**Table of calculated minimum direct gap and electron affinity: films with (001) faces**

For 10 films with (001) faces, the minimum direct gap and electron affinity were calculated with HSEsol, using VASP. The results are given in the table below. The calculations were performed on crystal structures previously relaxed with PBE.

| crystal | crystal structure | film | minimum direct gap (eV) | electron affinity (eV) |
|---|---|---|---|---|
| SnTe(001) | rock salt | 16.0 Å | 0.6 | 3.9 |
| Ge5Sn(001) | C2/m | 10.7 Å, H-capped | 1.2 | 3.9 |
| ScInN2(001) | – | 9 Å, In at the surface | 1.5 | 3.3 |
| SnO2(001) | rutile | 8.1 Å | 1.9 | 5.8 |
| SiGe(001) | Pnma | 3.4 Å, H-capped | 2.1 | 3.2 |
| TiO2(001) | P4_2/mnm | 7.4 Å | 3.1 | 3.7 |
| Sr3Ca2O5(001) | – | 13 Å, Ca at the surface | 4.1 | 1.3 |
| SiGeO4(001) | P2_1/c | 7.1 Å | 4.9 | 3.7 |
| MgO(001) | rock salt | 8.5 Å | 4.9 | 1.5 |
| HfO2(001) | rutile | 6.4 Å | 5.7 | 2.0 |

In most cases, a larger electron affinity goes together with a smaller minimum direct gap. Compare SiGeO4(001) and SiGe(001): the electron affinity is larger for SiGeO4(001) (3.7 eV as opposed to 3.2 eV), yet the minimum direct gap of SiGeO4(001) is larger, at 4.9 eV against 2.1 eV.